This memo covers 8 crystals of space group Pmmm. For each one the table gives the volume per atom, formation energy, Poisson's ratio and shear modulus, calculated with PBE in CP2K.

| crystal | volume per atom (Å³) | formation energy (eV/atom) | Poisson's ratio | shear modulus (GPa) |
|---|---|---|---|---|
| VWSi2 | 13.75 | -0.0725 | 0.3087 | 87.3 |
| VMoSi2 | 13.75 | -0.1678 | 0.3108 | 81.1 |
| TaNbMo2 | 16.93 | -0.0902 | 0.3473 | 74.7 |
| ZrTaGe2 | 18.22 | -0.2867 | 0.3019 | 58.9 |
| HfVSi2 | 15.29 | -0.3211 | 0.3187 | 57.9 |
| TiVSi2 | 13.76 | -0.4150 | 0.3327 | 56.6 |
| SnPb3Se2S2 | 28.16 | -0.5137 | 0.2500 | 30.1 |
| CsPbI2Cl | 45.74 | -1.2890 | 0.3806 | 3.9 |

The Poisson's ratio ranges from 0.2500 for SnPb3Se2S2 to 0.3806 for CsPbI2Cl. Within this table, the Poisson's ratio does not follow the shear modulus in either direction.